The table below lists the density of states near the Fermi level and change in volume per atom of 8 aluminium-doped crystals, all calculated with rVV10 in the unnamed code.

```
crystal     crystal structure                                                               defect  DOS within 0.4 eV of the Fermi level (states/eV per atom)  change in volume (%)
ZrSe3                  P2_1/m                                           Al-doped, cell of 32 atoms                                                       0.20                 -2.26
ZrSnTe4                 P-3m1                                           Al-doped, cell of 24 atoms                                                       0.45                 -1.85
TiPt2SnSe8               P3m1                                           Al-doped, cell of 48 atoms                                                       0.33                 -1.77
WMoSn2S8                 Pmm2                                           Al-doped, cell of 24 atoms                                                       0.38                 -0.97
HgSnTeSe                   Pm  Al-doped, −1.6% biaxial strain in the (100) plane, cell of 32 atoms                                                       0.34                 -0.67
MgSiTe3                   R3m                                           Al-doped, cell of 35 atoms                                                       0.54                  0.16
Ta2W2TeS7                P3m1                                           Al-doped, cell of 48 atoms                                                       0.45                  0.54
TiTe2               CdI2 type                                           Al-doped, cell of 27 atoms                                                       0.53                  1.01
```

There is a clear tendency here: where the density of states near the Fermi level is higher, the change in volume per atom is usually larger too. Compare Al-doped ZrSnTe4 and Al-doped HgSnTeSe. Al-doped ZrSnTe4 has the higher density of states near the Fermi level, 0.45 states/eV per atom against 0.34 states/eV per atom. But its change in volume per atom, -1.85 %, is smaller than the -0.67 % of Al-doped HgSnTeSe. If we pick out the 3 crystals that contain selenium, their mean density of states near the Fermi level is 0.29 states/eV per atom, compared with 0.47 states/eV per atom for the remaining ones. The density of states near the Fermi level ranges from 0.20 states/eV per atom for Al-doped ZrSe3 up to 0.54 states/eV per atom for Al-doped MgSiTe3.